This section reports the Debye temperature, density, elastic constant C13 and Young's modulus of 7 crystals that contain niobium. The values were computed at the PBEsol level using the unnamed plane-wave code. These calculations say nothing about whether every crystal listed can be made. Some of the crystals exist only on paper.

| crystal | elastic Debye temperature (K) | density (g/cm³) | C13 (GPa) | Young's modulus (GPa) |
|---|---|---|---|---|
| Nb3SnPb2O9 (P-3m1) | 302 | 8.06 | 188 | 101.62 |
| NaLiNb2O6 (R3) | 434 | 4.35 | 26 | 100.14 |
| NbWC (P3m1) | 507 | 12.29 | 180 | 402.32 |
| Nb4AlSiN2 (P-6m2) | 516 | 7.00 | 181 | 248.99 |
| ZrTiNb2N4 (P4mm) | 709 | 7.47 | 127 | 418.41 |
| Nb5MoN6 (P-6m2) | 720 | 8.63 | 194 | 490.15 |
| Ti3NbCN3 (P4mm) | 871 | 6.17 | 116 | 484.81 |

The density ranges from 4.35 g/cm³ for NaLiNb2O6 to 12.29 g/cm³ for NbWC. Where the elastic constant C13 is higher, the density is mostly higher too. The tendency does not hold for Nb3SnPb2O9 and NbWC. Of the two, Nb3SnPb2O9 has the higher elastic constant C13, at 188 GPa compared with 180 GPa. Its density, however, is lower: 8.06 g/cm³ compared with 12.29 g/cm³. The elastic constant C13 hardly separates NbWC (180 GPa) from Nb4AlSiN2 (181 GPa). The density does, with 12.29 g/cm³ against 7.00 g/cm³.